The following 14 crystals that contain tin are shown with mean nearest-neighbour distance and effective electron mass. The calculations used rSCAN and were run in VASP. The mean atomic mass was not calculated with the other values. It is taken from the formula.

```
crystal             mean nearest-neighbour distance (Å)  mean atomic mass (u)  electron mass (mₑ)
CsSnI2Br (P4/mmm)                                  3.27                   117                0.09
SrSn3Te4 (Pm-3m)                                   3.24                   119                0.13
SiSn (zinc blende)                                 2.61                    73                0.14
Si3Ge5Sn2 (I-4m2)                                  2.47                    68                0.15
GeSn3O8 (P2)                                       1.96                    46                0.21
SrSnO3 (I4/mcm)                                    2.16                    51                0.30
Ba2ZrSnO6 (P4/mmm)                                 2.24                    58                0.33
GeSnSeS3 (P1)                                      2.28                    61                0.38
Zr2SnPb3O9 (Amm2)                                  2.10                    71                0.39
KAlSnO4 (P31c)                                     1.93                    36                0.47
Hf2GeSnO8 (Cmm2)                                   1.97                    56                0.48
ZrSnO4 (Pnc2)                                      2.03                    46                0.58
Si2SnO6 (C222)                                     1.64                    30                0.61
ZrSnSe2S2 (P-4)                                    2.46                    72                0.65
```

A larger effective electron mass goes with a smaller mean nearest-neighbour distance in most cases here. An exception is ZrSnSe2S2. It has a larger effective electron mass than GeSn3O8 (0.65 mₑ and 0.21 mₑ), yet a larger mean nearest-neighbour distance (2.46 Å and 1.96 Å).